Calculated formation energy, volume per atom and band gap of crystals that contain lutetium

The following table holds results for 9 crystals that contain lutetium, namely their formation energy, volume per atom and band gap. These were computed with LDA in VASP. The mean atomic mass follows from the formula of each crystal, so it is known before any calculation is run.

| crystal | formation energy (eV/atom) | mean atomic mass (u) | volume per atom (Å³) | band gap (eV) |
|---|---|---|---|---|
| Li2LuCl5 (I4/m) | -2.18 | 45.8 | 21.271 | 4.7 |
| La2LuYO6 (Pm) | -3.90 | 63.8 | 13.899 | 3.9 |
| LuYAl2O6 (I-42m) | -3.72 | 41.4 | 9.645 | 3.7 |
| Lu2MgO4 (I4/mmm) | -3.53 | 62.6 | 10.840 | 3.4 |
| La2LuNbO7 (Ama2) | -3.72 | 59.8 | 13.425 | 2.9 |
| RbLuCd6 (C2/m) | 0.04 | 116.9 | 24.832 | 0.0 |
| LuAuSn (P6_3mc) | -0.81 | 163.5 | 21.483 | 0.0 |
| LuIn3 (Cu3Au type) | -0.43 | 129.9 | 22.324 | 0.0 |
| Lu2ScNb (Pmm2) | 0.17 | 122.0 | 22.361 | 0.0 |

In this table, a higher formation energy mostly goes along with a larger volume per atom. La2LuYO6 and Lu2MgO4 are one counterexample. The formation energy of Lu2MgO4 (-3.53 eV/atom) is higher than that of La2LuYO6 (-3.90 eV/atom), but the volume per atom of Lu2MgO4 (10.840 Å³) is smaller than that of La2LuYO6 (13.899 Å³). If only the 4 crystals that contain oxygen are considered, the mean volume per atom is 11.952 Å³. The remaining crystals give a mean of 22.454 Å³.